Calculated electron affinity and ionisation energy for films with (100) faces that contain oxygen

The electron affinity and ionisation energy of 11 films with (100) faces that contain oxygen follow. They were calculated with GPAW, using HSE06@PBE. A relaxation with PBE preceded these calculations.

| crystal | crystal structure | film | electron affinity (eV) | ionisation energy (eV) |
|---|---|---|---|---|
| HfGeO4(100) | Cmmm | 9.8 Å | 6.76 | 8.9 |
| ZnSnO3(100) | C2/m | 12.6 Å | 5.38 | 7.6 |
| SnSiO4(100) | P-42_1m | 9.1 Å | 5.19 | 8.8 |
| HfSnO4(100) | P-42_1m | 7.3 Å | 5.14 | 9.0 |
| GaInO3(100) | C2/m | 12.9 Å | 4.78 | 8.0 |
| Ta2O5(100) | Cmmm | 3.9 Å | 3.20 | 8.0 |
| ZrO2(100) | I4_1/amd | 4.0 Å | 2.36 | 8.3 |
| Mg3ZnO4(100) | – | 8 Å, Mg at the surface | 2.24 | 6.2 |
| LiSiNO(100) | Pca2_1 | 10.5 Å | 1.97 | 7.0 |
| CsNa2BO3(100) | Pmmn | 14.7 Å | 1.79 | 5.5 |
| HfO2(100) | P4_2/nmc | 5.4 Å | 1.72 | 6.0 |

The electron affinity ranges from 1.72 eV for HfO2(100) to 6.76 eV for HfGeO4(100). The electron affinity and the ionisation energy tend to rise together. A larger electron affinity usually comes with a higher ionisation energy. Not every pair fits. For ZnSnO3(100) the electron affinity is 5.38 eV and the ionisation energy is 7.6 eV. For ZrO2(100) they are 2.36 eV and 8.3 eV. The ionisation energy of ZnSnO3(100) is lower, although its electron affinity is larger. Split the table. The 3 crystals that contain tin average 5.24 eV in electron affinity. The others average 3.10 eV.